For 9 crystals that contain iridium, the density of states near the Fermi level, volume per atom and maximum zone-centre phonon frequency without LO shift were calculated at the PW91 level using SIESTA 5.4.2. The results are collected in the following table. The mean atomic mass follows from the formula alone and is not computed.

| crystal | structure | DOS within 0.2 eV of the Fermi level (states/eV per atom) | volume per atom (Å³) | mean atomic mass (u) | max. phonon at Γ, no LO shift (cm⁻¹) |
|---|---|---|---|---|---|
| TiIrO4 | Cmmm | 0.4 | 10.8 | 50.7 | 749 |
| IrWO4 | Cmmm | 0.3 | 11.3 | 73.3 | 724 |
| MgAlIr2 | Heusler | 0.3 | 14.3 | 108.9 | 363 |
| AlIr | CsCl type | 0.3 | 13.8 | 109.6 | 294 |
| CuIr | P4/mmm | 1.6 | 13.5 | 127.9 | 247 |
| TiIr | CsCl type | 1.7 | 15.2 | 120.0 | 174 |
| IrSn | NiAs type | 0.4 | 20.1 | 155.5 | 171 |
| IrSi | CsCl type | 1.1 | 13.7 | 110.2 | 166 |
| IrSn2 | fluorite | 0.5 | 22.5 | 143.2 | 146 |

As a rule, though not without exception, a crystal with a larger volume per atom also has a higher mean atomic mass. The trend does not hold for every pair. MgAlIr2 has the larger volume per atom (14.3 Å³ against 13.5 Å³), yet its mean atomic mass is lower than that of CuIr (108.9 u against 127.9 u).

It is known that PW91 usually overestimates volumes slightly. The densities are then slightly too low.